## Crystals that contain silicon: minimum direct gap and mean nearest-neighbour distance

For 11 crystals that contain silicon, the table gives the minimum direct gap and mean nearest-neighbour distance, as calculated with PBE+D3 in GPAW.

| crystal | structure | minimum direct gap (eV) | mean nearest-neighbour distance (Å) |
|---|---|---|---|
| SiS2 | Ibam | 3.0 | 2.15 |
| SiPbC2 | P-4m2 | 1.1 | 2.02 |
| SiSnC2 | P-4m2 | 2.0 | 1.99 |
| K2SiF6 | Fm-3m | 7.4 | 1.98 |
| SiSe2 | Ibam | 1.9 | 2.30 |
| ZnSiN2 | R3m | 0.7 | 1.79 |
| Si4SnC5 | I-4 | 2.1 | 1.92 |
| GeSiC2 | P-4m2 | 1.9 | 1.92 |
| SiS2 | CdI2 type | 1.9 | 2.32 |
| MgSiN2 | R3m | 1.6 | 1.79 |
| SiO2 | rutile | 5.0 | 1.78 |

The mean nearest-neighbour distance does not follow the minimum direct gap in any clear way. The largest mean nearest-neighbour distance belongs to SiS2 (CdI2 type), at 2.32 Å. The smallest belongs to SiO2, at 1.78 Å.